Point defects in crystals that contain yttrium: density of states near the Fermi level, change in volume per atom and distance to the site's neighbours

I calculated the density of states near the Fermi level, change in volume per atom and distance to the site's neighbours of 10 point defects in crystals that contain yttrium with PBEsol in the unnamed plane-wave code, and the results are in the table below.

```json
[
  {"crystal": "Y3Pd4", "crystal structure": "R-3", "defect": "Ni-doped, cell of 28 atoms", "DOS within 0.4 eV of the Fermi level (states/eV per atom)": 0.518, "change in volume (%)": -0.523, "mean distance to neighbours (Å)": 2.857},
  {"crystal": "YSc4N5", "crystal structure": "I4/mmm", "defect": "Hf-doped, cell of 50 atoms", "DOS within 0.4 eV of the Fermi level (states/eV per atom)": 0.069, "change in volume (%)": -1.293, "mean distance to neighbours (Å)": 2.209},
  {"crystal": "Th3Y", "crystal structure": "Cu3Au type", "defect": "Hf-doped, cell of 32 atoms", "DOS within 0.4 eV of the Fermi level (states/eV per atom)": 1.561, "change in volume (%)": -1.192, "mean distance to neighbours (Å)": 3.451},
  {"crystal": "Y2BiO2", "crystal structure": "I4/mmm", "defect": "F-doped, −0.75% biaxial strain in the (001) plane, cell of 25 atoms", "DOS within 0.4 eV of the Fermi level (states/eV per atom)": 0.120, "change in volume (%)": -1.602, "mean distance to neighbours (Å)": 2.324},
  {"crystal": "YSi2", "crystal structure": "I4_1/amd", "defect": "Zr-doped, cell of 30 atoms", "DOS within 0.4 eV of the Fermi level (states/eV per atom)": 0.424, "change in volume (%)": -1.115, "mean distance to neighbours (Å)": 2.997},
  {"crystal": "YMgAg", "crystal structure": "P-62m", "defect": "Zr-doped, cell of 27 atoms", "DOS within 0.4 eV of the Fermi level (states/eV per atom)": 0.859, "change in volume (%)": -1.543, "mean distance to neighbours (Å)": 3.164},
  {"crystal": "YRh2Ge2", "crystal structure": "I4/mmm", "defect": "25% Si", "DOS within 0.4 eV of the Fermi level (states/eV per atom)": 0.462, "change in volume (%)": -1.667, "mean distance to neighbours (Å)": 2.375},
  {"crystal": "YB4", "crystal structure": "P4/mbm", "defect": "Zr-doped, cell of 40 atoms", "DOS within 0.4 eV of the Fermi level (states/eV per atom)": 0.118, "change in volume (%)": -1.065, "mean distance to neighbours (Å)": 2.775},
  {"crystal": "YFe3", "crystal structure": "R-3m", "defect": "11.1% Co", "DOS within 0.4 eV of the Fermi level (states/eV per atom)": 1.043, "change in volume (%)": 0.351, "mean distance to neighbours (Å)": 2.477},
  {"crystal": "Y5Si3", "crystal structure": "P6_3/mcm", "defect": "Pb-doped, cell of 32 atoms", "DOS within 0.4 eV of the Fermi level (states/eV per atom)": 0.683, "change in volume (%)": 1.539, "mean distance to neighbours (Å)": 3.246}
]
```

- Looking down the columns, the crystals with the larger distance to the site's neighbours usually also have the higher density of states near the Fermi level.
- This does not hold for Zr-doped YSi2 and YFe3 with 11.1% Co. Although Zr-doped YSi2 has a larger distance to the site's neighbours, 2.997 Å against 2.477 Å, its density of states near the Fermi level of 0.424 states/eV per atom is lower than the 1.043 states/eV per atom of YFe3 with 11.1% Co.
- Zr-doped YB4 and YRh2Ge2 with 25% Si go against the tendency as well: Zr-doped YB4 has the larger distance to the site's neighbours (2.775 Å against 2.375 Å), yet its density of states near the Fermi level of 0.118 states/eV per atom is lower than the 0.462 states/eV per atom of YRh2Ge2 with 25% Si.
- The lowest density of states near the Fermi level belongs to Hf-doped YSc4N5, at 0.069 states/eV per atom. The highest belongs to Hf-doped Th3Y, at 1.561 states/eV per atom.